**Minimum direct gap, mean nearest-neighbour distance and maximum zone-centre phonon frequency without LO shift of crystals that contain arsenic**

Below are minimum direct gap, mean nearest-neighbour distance and maximum zone-centre phonon frequency without LO shift for 16 crystals that contain arsenic. They come from calculations with rVV10, carried out in the unnamed code.

| crystal | structure | minimum direct gap (eV) | mean nearest-neighbour distance (Å) | max. phonon at Γ, no LO shift (cm⁻¹) |
|---|---|---|---|---|
| SnAs2H22C16Br6F2 | P-1 | 1.57 | 1.40 | 3127 |
| As2H2C9S2Cl2 | P-1 | 0.86 | 1.47 | 3104 |
| B6AsN5 | R32 | 1.65 | 1.52 | 1419 |
| As2TeH4C | P2_1/c | 1.11 | 1.62 | 2073 |
| AlB3As2N2 | Pmm2 | 1.03 | 1.64 | 1339 |
| GaB3As2N2 | Pmm2 | 1.09 | 1.64 | 1378 |
| Al2B2AsN3 | Pmm2 | 1.24 | 1.70 | 1105 |
| AsS2 | C2/m | 1.16 | 2.23 | 448 |
| AsTeS2 | P1 | 0.56 | 2.36 | 334 |
| As2S3 | C2/m | 0.98 | 2.39 | 323 |
| Ge3As2P | C2/m | 0.21 | 2.45 | 334 |
| As2Se3 | Pnma | 0.54 | 2.50 | 250 |
| As2Se3 | C2/m | 0.55 | 2.56 | 227 |
| PbAs2Te2S2 | R-3m | 0.36 | 2.86 | 239 |
| ScPbAsBr2 | P-6m2 | 0.80 | 2.90 | 306 |
| Ge2As2Te5 | P-3m1 | 0.41 | 2.96 | 176 |

Crystals with a larger mean nearest-neighbour distance tend to have a smaller minimum direct gap, though not in every case. Compare Al2B2AsN3 and As2H2C9S2Cl2: mean nearest-neighbour distance 1.70 Å and 1.47 Å, minimum direct gap 1.24 eV and 0.86 eV. Here the crystal with the larger mean nearest-neighbour distance has the larger minimum direct gap, against the trend. ScPbAsBr2 and Ge3As2P form another exception: ScPbAsBr2 has the larger mean nearest-neighbour distance (2.90 Å against 2.45 Å), yet its minimum direct gap, 0.80 eV, is larger than the 0.21 eV of Ge3As2P. For the 4 entries that contain boron, the mean minimum direct gap is 1.25 eV. The remaining entries give 0.76 eV. Of all entries, B6AsN5 shows the largest minimum direct gap (1.65 eV) and Ge3As2P the smallest (0.21 eV).